# Band gap and net spin moment per atom for crystals with the cubic perovskite structure

For this exercise, 8 crystals with the cubic perovskite structure were calculated with PW91 in FLEUR, and the table gives their band gap and net spin moment per atom. A relaxation with PBEsol preceded these calculations and provided the crystal structures.

```
crystal  band gap (eV)  net moment per atom (μB)
NaMnH3            0.38                       0.0
KMnH3             1.08                       0.0
RbMnH3            1.28                       0.0
CsMnH3            1.38                       0.0
LaCoO3            0.00                       0.3
RuPbO3            0.00                       0.3
LaFeO3            0.00                       0.5
EuTiO3            0.00                       1.4
```

Consider NaMnH3 0.38 eV, KMnH3 1.08 eV, RbMnH3 1.28 eV, CsMnH3 1.38 eV. Here a single element moves down its group, and the band gap grows at each step. Crystals with a larger band gap mostly have a smaller net spin moment per atom.